### Crystals of space group Cmmm that contain rhodium, calculated lattice parameter b and formation energy

The following table contains calculated values of the lattice parameter b and formation energy for 8 crystals of space group Cmmm that contain rhodium. The calculations were carried out in CP2K 2026.2 with PBE.

```
crystal,b (Å),formation energy (eV/atom)
RhIr3O8,6.4246,-0.82
Al8CoCuRh2,8.5053,-0.44
TiAl8CuRh2,8.8699,-0.35
Al4CuRh,8.5486,-0.33
YNi2Rh3,8.9917,-0.32
YNiRh4,8.7174,-0.32
NbAl8CuRh2,8.8569,-0.31
TaAl8CuRh2,8.9001,-0.29
```

As a rule, the crystals with the higher formation energy are also those with the larger lattice parameter b. YNiRh4 and TiAl8CuRh2 run against this tendency. Although YNiRh4 has the higher formation energy (-0.32 eV/atom, compared with -0.35 eV/atom for TiAl8CuRh2), its lattice parameter b of 8.7174 Å is smaller than the 8.8699 Å of TiAl8CuRh2. Of the crystals listed, TaAl8CuRh2 has the highest formation energy, at -0.29 eV/atom, and RhIr3O8 the lowest, at -0.82 eV/atom. No statement on whether all of these crystals can be made follows from calculations of this kind, and some of them exist only on paper.